We ran SevenNet-l3i5 calculations in SevenNet 0.13.0 on 14 crystals of two elements, and the table shows the resulting mean nearest-neighbour distance and formation energy. The mean atomic mass is not a result of the calculations but follows directly from the chemical formula.

| crystal | structure | mean nearest-neighbour distance (Å) | mean atomic mass (u) | formation energy (eV/atom) |
|---|---|---|---|---|
| GeO2 | I4_1/amd | 1.89 | 35 | -1.54 |
| SiS2 | I-42d | 2.15 | 31 | -0.64 |
| NbN | rock salt | 2.23 | 53 | -0.90 |
| Pd4S | P-42_1c | 2.35 | 92 | -0.18 |
| LuNi5 | P6/mmm | 2.47 | 78 | -0.36 |
| Cu7Au | P-6m2 | 2.58 | 80 | 0.00 |
| Zn3Ru2 | P4_132 | 2.58 | 80 | -0.09 |
| NiPt | CsCl type | 2.59 | 127 | -0.03 |
| CuRh | WC type | 2.63 | 83 | 0.06 |
| ZnTe | zinc blende | 2.68 | 96 | -0.49 |
| AgRe4 | I4/mmm | 2.71 | 171 | 0.25 |
| WMo | CsCl type | 2.75 | 140 | -0.04 |
| Al5Pt | P4/mmm | 2.75 | 55 | -0.35 |
| LiBi | R-3m | 3.06 | 108 | -0.36 |

On the whole, the mean atomic mass follows the mean nearest-neighbour distance: where the mean nearest-neighbour distance is larger, the mean atomic mass tends to be higher too. One exception to this is Al5Pt, which has a larger mean nearest-neighbour distance than Pd4S (2.75 Å against 2.35 Å), yet its mean atomic mass of 55 u is lower than the 92 u of Pd4S. A similar mean nearest-neighbour distance does not guarantee a similar mean atomic mass, as ZnTe and AgRe4 show. Their mean nearest-neighbour distance values are 2.68 Å and 2.71 Å, but their mean atomic mass values are 96 u and 171 u.